For 9 crystals of space group I-42m, lattice parameter a, formation energy and band gap were computed using r2SCAN+D4 in the unnamed code, and the results are collected below.

| crystal | a (Å) | formation energy (eV/atom) | band gap (eV) |
|---|---|---|---|
| Zn2AlAgO4 | 4.81 | -1.8482 | 0.781 |
| KAg2AsO4 | 5.92 | -1.1675 | 0.630 |
| Be2GaCuS4 | 5.06 | -1.0147 | 2.486 |
| Zn2AlAgS4 | 5.52 | -0.9914 | 2.471 |
| Be2InCuS4 | 5.12 | -0.9513 | 2.107 |
| Zn2GaAgS4 | 5.53 | -0.8565 | 2.086 |
| Zn3CdSe4 | 5.98 | -0.6073 | 1.810 |
| ZnCd3Se4 | 6.43 | -0.5851 | 1.265 |
| Zn2AlCuTe4 | 6.05 | -0.4772 | 1.708 |

Between Zn2AlAgO4 (4.81 Å) and ZnCd3Se4 (6.43 Å) lies the whole spread of lattice parameter a in this table. Broadly, where the lattice parameter a is larger, the formation energy is higher too. KAg2AsO4 and Be2InCuS4 go against this: KAg2AsO4 has the larger lattice parameter a (5.92 Å against 5.12 Å), yet its formation energy is lower, -1.1675 eV/atom against -0.9513 eV/atom. Mean lattice parameter a: 5.31 Å for the 4 crystals that contain sulfur, 5.84 Å for all others. Similar lattice parameter a, different formation energy: KAg2AsO4 has 5.92 Å and -1.1675 eV/atom, Zn3CdSe4 has 5.98 Å and -0.6073 eV/atom.